# Mean nearest-neighbour distance and formation energy for a set of crystals that contain potassium

Below are 12 crystals that contain potassium with their mean nearest-neighbour distance and formation energy, all computed with WC using SIESTA.

| crystal | structure | mean nearest-neighbour distance (Å) | formation energy (eV/atom) |
|---|---|---|---|
| K2Na2PCl | Pmn2_1 | 2.97 | -0.90 |
| K2Na2AsCl | Pmn2_1 | 3.02 | -0.95 |
| KLaSn2S6 | P4/mmm | 2.71 | -0.96 |
| KLiO | half-Heusler | 2.50 | -1.21 |
| K2Li2TeS | Imma | 2.84 | -1.23 |
| KBa2Bi3O9 | P-3m1 | 2.33 | -1.63 |
| KNa2Cl3 | Immm | 2.84 | -2.02 |
| KLiNb2O6 | R3 | 2.00 | -2.65 |
| RbKBi2F8 | P2/m | 2.38 | -2.77 |
| K2TaNbO6 | Fm-3m | 2.16 | -2.79 |
| KSrTi2O6 | P4/mmm | 2.11 | -3.03 |
| KBa2Ta3O9 | P-3m1 | 2.19 | -3.05 |

The formation energy is highest for K2Na2PCl (-0.90 eV/atom) and lowest for KBa2Ta3O9 (-3.05 eV/atom). A higher formation energy generally goes with a larger mean nearest-neighbour distance here, though not in every case. Not every pair fits. Although the formation energy of KLiNb2O6 is higher than that of KBa2Ta3O9 (-2.65 eV/atom, -3.05 eV/atom), its mean nearest-neighbour distance, 2.00 Å, is smaller than the 2.19 Å of KBa2Ta3O9. The 6 crystals that contain oxygen have a mean formation energy of -2.39 eV/atom, the others one of -1.47 eV/atom.